Calculated band gaps for crystals with the half-Heusler structure

Below you will find band gaps of 10 crystals with the half-Heusler structure. The numbers come from GLLB-SC calculations run in GPAW. The geometries were taken as relaxed with PBEsol, a different method from the one used for these results. Unlike the other columns, mean atomic mass follows from the chemical formula alone.

```
crystal,mean atomic mass (u),band gap (eV)
LiAgTe,80.80,1.6
ScAuGe,104.85,0.3
LiZnSb,64.69,1.2
HfPdSn,134.54,0.4
LiMgN,15.08,4.6
LiMgAs,35.39,2.6
LiZnP,34.43,2.2
ZrPtGe,119.64,1.6
ZrPdSn,105.45,0.5
TiPdSn,91.00,0.6
```

The largest band gap in the table belongs to LiMgN, at 4.6 eV, and the smallest to ScAuGe, at 0.3 eV. In most cases a higher mean atomic mass goes along with a smaller band gap. ZrPtGe goes against this: its mean atomic mass is higher than that of TiPdSn (119.64 u against 91.00 u), yet its band gap is larger (1.6 eV against 0.6 eV). For TiPdSn 0.6 eV, ZrPdSn 0.5 eV, HfPdSn 0.4 eV, with one element stepping down the periodic table, the band gap goes down at every step. If we split the table, the 5 crystals that contain lithium come to 2.4 eV on average for band gap, and the remaining ones to 0.7 eV.